Using PBEsol in VASP, we obtained the maximum zone-centre phonon frequency without LO shift, minimum optical phonon frequency and band gap of 9 crystals of space group P6_3/mmc that contain oxygen. The table shows them.

| crystal | max. phonon at Γ, no LO shift (cm⁻¹) | min. optical phonon at Γ (cm⁻¹) | band gap (eV) |
|---|---|---|---|
| TiO2 | 1003 | 20.1 | 3.30 |
| LiGaO2 | 937 | -213.6 | 2.73 |
| AlBiO3 | 810 | 55.6 | 1.25 |
| GaAuO2 | 694 | 50.4 | 0.00 |
| ScAgO2 | 671 | 42.4 | 2.24 |
| AlInO2 | 664 | 46.3 | 0.00 |
| YAgO2 | 653 | 30.2 | 2.60 |
| KTaO2 | 637 | 54.9 | 0.99 |
| LaAgO2 | 628 | 27.6 | 2.98 |

Along ScAgO2 2.24 eV, YAgO2 2.60 eV, LaAgO2 2.98 eV, the band gap goes up at each step. The series differs in one element, which moves down its group. In most cases, a larger band gap goes with a lower minimum optical phonon frequency. AlBiO3 and AlInO2 go against this trend. The band gap of AlBiO3 is larger (1.25 eV against 0.00 eV). Yet its minimum optical phonon frequency is higher: 55.6 cm⁻¹ against 46.3 cm⁻¹.

Imaginary phonon frequencies appear in the table as negative numbers. Their presence means that this form of the structure is not stable.